# Calculated minimum direct gaps for crystals of space group Pm

Using GPAW 26.7.0 with PBEsol, we computed the minimum direct gaps of 15 crystals of space group Pm. The table gives the values. The structures used here had been relaxed beforehand with r2SCAN. We did not compute the mean atomic mass. It was obtained from the chemical formula.

| crystal | minimum direct gap (eV) | mean atomic mass (u) |
|---|---|---|
| YScInN3 | 1.24 | 48 |
| Al3InAs4 | 1.12 | 62 |
| Al3InP4 | 1.72 | 40 |
| HfSi2GeO8 | 1.70 | 36 |
| Nb2SnPb3O9 | 2.06 | 71 |
| Ge3Sn3N8 | 0.69 | 49 |
| ZnCd3S4 | 1.13 | 66 |
| Si5GeN8 | 4.20 | 23 |
| TaNb2AsO10 | 0.69 | 43 |
| Mg3Zn2CdTe6 | 1.19 | 90 |
| YScAlN3 | 0.53 | 34 |
| AlIn3P4 | 1.06 | 62 |
| TiWO5 | 1.44 | 45 |
| Al2GaInP4 | 1.47 | 45 |
| Al3Ga5C6 | 1.02 | 36 |

No clear trend linked the minimum direct gap to the mean atomic mass in this set of crystals. We split the table into the 3 crystals that contain germanium and the rest. Their mean minimum direct gaps were 2.20 eV and 1.22 eV.